### Computed density, lattice parameter c and lattice parameter b for crystals of space group C222

I calculated the density, lattice parameter c and lattice parameter b of 8 crystals of space group C222 with SCAN, running VASP, and set out the values in the table below.

| crystal | density (g/cm³) | c (Å) | b (Å) |
|---|---|---|---|
| Ti2NbAl6 | 3.9 | 6.9973 | 8.635 |
| Ti2Al6Mo | 4.1 | 6.8951 | 8.440 |
| Ti8SeC2S | 4.5 | 6.3851 | 9.348 |
| Y2Sc5AlN8 | 4.7 | 6.4812 | 9.091 |
| Ti2TaAl6 | 4.9 | 6.9747 | 8.442 |
| Y2Sc5InN8 | 5.3 | 6.5598 | 9.225 |
| Zr2HfTiO8 | 5.5 | 5.5643 | 10.407 |
| AuPdSn8 | 8.5 | 6.5054 | 11.628 |

By and large, lattice parameter b and lattice parameter c run against each other in this table. A counterexample: Ti2NbAl6 (lattice parameter b 8.635 Å, lattice parameter c 6.9973 Å) and Ti2Al6Mo (lattice parameter b 8.440 Å, lattice parameter c 6.8951 Å). The lattice parameter b of Ti2NbAl6 is larger, yet its lattice parameter c is larger. No crystal in the table exceeds Ti2NbAl6 in lattice parameter c (6.9973 Å), and none falls below Zr2HfTiO8 (5.5643 Å). Averaged over the 4 crystals that contain aluminium, the lattice parameter c is 6.8371 Å. For the remaining crystals the mean is 6.2537 Å.